This section reports the surface energy and work function of 8 films that contain copper. The values were computed at the LDA level using Quantum ESPRESSO.

```json
[
  {"crystal": "Ni3CuPt2(001)", "crystal structure": "P2/m", "film": "6.2 Å", "surface energy (J/m²)": 2.082, "work function (eV)": 5.811},
  {"crystal": "NiCu(101)", "crystal structure": "P4/mmm", "film": "6.0 Å", "surface energy (J/m²)": 2.168, "work function (eV)": 5.434},
  {"crystal": "Cu4Pt(10-11)", "crystal structure": "R-3m", "film": "6.7 Å", "surface energy (J/m²)": 2.092, "work function (eV)": 5.154},
  {"crystal": "Cu4Au(10-11)", "crystal structure": "R-3m", "film": "4.6 Å", "surface energy (J/m²)": 1.637, "work function (eV)": 5.044},
  {"crystal": "Al2CuRu(110)", "crystal structure": "P4/mmm", "film": "6.4 Å", "surface energy (J/m²)": 1.936, "work function (eV)": 4.981},
  {"crystal": "CuAuSn2(010)", "crystal structure": "Pnnm", "film": "10.8 Å", "surface energy (J/m²)": 0.861, "work function (eV)": 4.637},
  {"crystal": "Sr2CuO4(001)", "crystal structure": "I4/mmm", "film": "18.1 Å", "surface energy (J/m²)": 0.716, "work function (eV)": 4.107},
  {"crystal": "Li2CuO2(010)", "crystal structure": "Immm", "film": "5.4 Å", "surface energy (J/m²)": 0.792, "work function (eV)": 3.530}
]
```

The surface energy ranges from 0.716 J/m² for Sr2CuO4(001) to 2.168 J/m² for NiCu(101). The work function and the surface energy tend to increase together. The tendency does not hold for Ni3CuPt2(001) and NiCu(101). Of the two, Ni3CuPt2(001) has the larger work function, at 5.811 eV compared with 5.434 eV. Its surface energy, however, is lower: 2.082 J/m² compared with 2.168 J/m².